For 11 films that contain oxygen, the electron affinity, ionisation energy and minimum direct gap were calculated with HISS, using the unnamed code. The results are collected in the table that follows. The crystal structures used here had previously been relaxed with HSE06.

```
crystal	crystal structure	film	electron affinity (eV)	ionisation energy (eV)	minimum direct gap (eV)
ZnMoO4(110)	P2/c	7.2 Å	5.0	9.72	4.9
Ag2SeO4(001)	Fddd	12.5 Å	4.6	8.08	3.5
Bi2SO2(001)	Pnnm	5.7 Å	4.5	5.73	1.3
Pb3O4(100)	Pbam	6.8 Å	4.0	7.15	3.4
ScVO4(101)	I4_1/a	4.4 Å	3.4	9.05	5.8
Zn2GaNO2(100)	Cmc2_1	14.4 Å	3.2	6.75	3.6
AlAgO2(10-10)	P6_3/mmc	5.0 Å	3.0	6.16	4.8
GaBiO3(001)	Pcca	19.8 Å	2.3	5.87	3.6
BaMoO4(001)	I4_1/a	6.3 Å	2.2	8.57	6.4
CaMoO4(101)	I4_1/a	14.2 Å	2.0	7.95	5.9
ZrO2(110)	P2_1/c	10.9 Å	1.4	7.44	6.0
```

As a rule, though not without exceptions, the minimum direct gap falls as the electron affinity rises. The tendency does not hold everywhere. For ZnMoO4(110), the electron affinity is 5.0 eV, above the 4.0 eV of Pb3O4(100), but the minimum direct gap of ZnMoO4(110), 4.9 eV, is larger than that of Pb3O4(100), 3.4 eV. The largest electron affinity in the table belongs to ZnMoO4(110) (5.0 eV), the smallest to ZrO2(110) (1.4 eV).